Data brief: Fermi velocity and density of states near the Fermi level of crystals of space group P4/mmm

The table lists Fermi velocity and density of states near the Fermi level for 12 crystals of space group P4/mmm. All values were calculated with MS2 in GPAW 26.7.0. All crystal structures come from an earlier relaxation with r2SCAN.

```
crystal  mean Fermi velocity (×10⁵ m/s)  DOS within 0.2 eV of the Fermi level (states/eV per atom)
TiAl                              4.013                                                      0.799
HgSnTeS                           7.821                                                      0.243
TaPt                              6.232                                                      0.553
HfTiN2                            7.721                                                      0.391
TaRh                              6.130                                                      0.768
TiNbRu2                           3.440                                                      0.668
ZrHfN2                           10.126                                                      0.309
In2SbP                            7.287                                                      0.572
HfGeN2                            7.338                                                      0.359
TiTaRu2                           3.142                                                      0.682
CdPt                             10.513                                                      0.273
CdCu                             13.745                                                      0.258
```

Sorting by Fermi velocity roughly reverses the order by density of states near the Fermi level. The crystals with a higher Fermi velocity mostly show a lower density of states near the Fermi level. TiAl and TiTaRu2 form an exception. TiAl has a higher Fermi velocity (4.013 ×10⁵ m/s against 3.142 ×10⁵ m/s). Its density of states near the Fermi level is higher all the same (0.799 states/eV per atom against 0.682 states/eV per atom).